**Crystals that contain antimony compared by formation energy and volume per atom**

This table holds formation energy and volume per atom for 9 crystals that contain antimony. The values come from PBEsol calculations run in VASP. The mean atomic mass is not a result of the calculations. It follows directly from the formula.

| crystal | formation energy (eV/atom) | volume per atom (Å³) | mean atomic mass (u) |
|---|---|---|---|
| Mn3Co2PtSb3 (P3m1) | -0.155 | 16.8 | 93.7 |
| Al2In2Sb3N (Cmm2) | -0.032 | 25.4 | 82.9 |
| PbSbO3 (Fm-3m) | -1.243 | 14.6 | 75.4 |
| AlB2SbAsP (Cm) | 0.081 | 17.4 | 46.0 |
| Li2Sb2Te3O3 (R3) | -0.958 | 20.6 | 68.8 |
| GeSb2Te4 (I-4m2) | -0.007 | 30.7 | 118.1 |
| GeSnSb4Te8 (Cm) | -0.049 | 32.1 | 121.4 |
| SbO2 (I4_1/amd) | -1.276 | 15.4 | 51.3 |
| LaRu2SbO6 (R32) | -1.580 | 11.8 | 55.9 |

There is a tendency for the formation energy to be higher in crystals whose volume per atom is larger. The tendency does not hold for GeSnSb4Te8 and AlB2SbAsP. The volume per atom of GeSnSb4Te8 is larger, at 32.1 Å³ against 17.4 Å³, but its formation energy is lower: -0.049 eV/atom against 0.081 eV/atom.